For 7 crystals that contain tellurium we calculated effective hole mass and Debye temperature with LDA, using SIESTA, and collected the results in the table.

```
crystal	structure	hole mass (mₑ)	elastic Debye temperature (K)
Mg3CdTe2SeS	Pmm2	0.60	204
Mg3Te2Se	P3m1	0.44	204
LiYTe2	R-3m	0.41	235
Zn6TeS5	P31m	0.40	315
LiAl2AgTe4	I-4	0.39	193
PbTe	rock salt	0.09	192
Ca3SnTe4	Pm-3m	0.05	241
```

Sorting the crystals by effective hole mass leaves the Debye temperatures without a clear trend. The Debye temperature ranges from 192 K for PbTe up to 315 K for Zn6TeS5.